Outward shift of the neighbours, maximum shift of a host atom and maximum gap near the Fermi level for a set of point defects in crystals that contain germanium

The table below lists the outward shift of the neighbours, maximum shift of a host atom and maximum gap near the Fermi level of 17 point defects in crystals that contain germanium, as calculated with PBEsol in VASP.

```
crystal     crystal structure                                                     defect  mean outward shift of neighbours (Å)  max. shift of a host atom (Å)  max. gap near the Fermi level (eV)
GeBiSbTe4                   –         Te vacancy (next to 3 Ge), sheet, cell of 27 atoms                                   0.2                           0.20                               0.586
Ga2CdGeN4                 I-4                        Ge-on-Cd antisite, cell of 32 atoms                                  -0.1                           0.06                               0.614
Ge3Sn3N8                 R-3m                        Sn-on-Ge antisite, cell of 28 atoms                                   0.1                           0.11                               0.865
Si3Ge2SnN8                 Pm                  N vacancy (site 8 of 8), cell of 27 atoms                                  -0.1                           0.40                               0.874
Si2GeN4                  Imma        N vacancy (next to 2 Ge and 2 Si), cell of 27 atoms                                   0.0                           0.13                               0.991
Ge3PbO8                  Immm                  O vacancy (site 1 of 3), cell of 23 atoms                                   0.0                           0.86                               1.020
Si2GeSn3N8                 Pm                  N vacancy (site 1 of 8), cell of 27 atoms                                  -0.1                           0.33                               1.025
SiGeSn2O8                 I-4          Si-on-Sn antisite (4-fold site), cell of 24 atoms                                  -0.3                           0.36                               1.276
GeSnO4                 Pmn2_1                        Sn-on-Ge antisite, cell of 24 atoms                                   0.1                           0.14                               1.282
Ge3N4                   Fd-3m                 Ge vacancy (6-fold site), cell of 27 atoms                                   0.1                           0.17                               1.540
In2SiGeO7                  Cm                               In vacancy, cell of 32 atoms                                   0.3                           0.66                               2.123
Si2GeSnO8                Immm  O vacancy (next to 1 Ge, 1 Si and 1 Sn), cell of 35 atoms                                  -0.1                           0.38                               2.177
Ge4PbO9                    C2                  O vacancy (site 2 of 5), cell of 27 atoms                                  -0.1                           0.40                               2.415
Si5GeN8                 F-43m                 Si vacancy (6-fold site), cell of 27 atoms                                   0.2                           0.22                               2.475
Hf2SiGeO8               I-4m2                 O vacancy (next to 1 Si), cell of 35 atoms                                  -0.2                           0.24                               2.591
Si3GeO8                  C2/m          Ge-on-Si antisite (site 2 of 2), cell of 36 atoms                                   0.1                           0.08                               3.783
ZrHfGe2O8                 I-4          Hf-on-Ge antisite (site 2 of 2), cell of 24 atoms                                   0.2                           0.18                               4.166
```

The largest maximum gap near the Fermi level in the table is found for the Hf-on-Ge antisite in ZrHfGe2O8, at 4.166 eV, and the smallest maximum gap near the Fermi level for the Te vacancy in GeBiSbTe4, at 0.586 eV. For the crystals listed here, the outward shift of the neighbours cannot be predicted from the maximum gap near the Fermi level in any clear way. For the 9 crystals that contain oxygen, the maximum gap near the Fermi level averages 2.315 eV. The remaining crystals average 1.121 eV.